The table below lists the ionisation energy and electron affinity of 7 films that contain magnesium, all calculated with PBE in GPAW.

| crystal | crystal structure | film | ionisation energy (eV) | electron affinity (eV) |
|---|---|---|---|---|
| MgZnF4(100) | P-42_1m | 4.7 Å | 8.85 | 4.124 |
| MgTaNbO6(100) | P4_2nm | 9.5 Å | 7.93 | 5.050 |
| Mg2Zn2HF7(100) | – | 13 Å, H at the surface | 6.20 | 3.925 |
| MgZn2HgO4(11-20) | P3m1 | 6.7 Å | 5.72 | 4.677 |
| Mg3ZnO4(010) | C2/m | 7.6 Å | 4.65 | 3.330 |
| Mg5CdO6(100) | C2/m | 4.6 Å | 3.80 | 3.783 |
| SrMg2N2(11-20) | P-3m1 | 5.5 Å | 3.28 | 3.167 |

The ionisation energy follows the electron affinity fairly well here. In most pairs of crystals, the one with the larger electron affinity also has the higher ionisation energy. Not every pair follows this pattern. Compare MgTaNbO6(100) and MgZnF4(100): MgTaNbO6(100) has the larger electron affinity, 5.050 eV to 4.124 eV, and still its ionisation energy, 7.93 eV, is lower than the 8.85 eV of MgZnF4(100).